**Electronic permittivity, effective hole mass and formation energy of crystals that contain cadmium**

The table below covers 6 crystals that contain cadmium. The electronic permittivity, effective hole mass and formation energy in it were calculated with r2SCAN, using the unnamed plane-wave code.

```
crystal,structure,electronic relative permittivity,hole mass (mₑ),formation energy (eV/atom)
Cd2SiGeAsP3,P1,10.737,0.2,-0.215
MgCdS2,P3m1,4.499,0.6,-1.246
Cd2H3F,Pn-3m,6.227,0.4,-0.251
MgZnCd2Te4,Pm,6.754,0.3,-0.675
AlCdNO,Pmc2_1,4.741,1.1,-1.481
Cd2SiGeP4,I-4,10.199,0.3,-0.231
```

For effective hole mass, the two ends are AlCdNO at 1.1 mₑ and Cd2SiGeAsP3 at 0.2 mₑ. Now compare electronic permittivity with effective hole mass: crystals with a higher electronic permittivity mostly have a smaller effective hole mass. Against the trend, AlCdNO has a higher electronic permittivity than MgCdS2, 4.741 against 4.499, and an effective hole mass that is larger, 1.1 mₑ against 0.6 mₑ.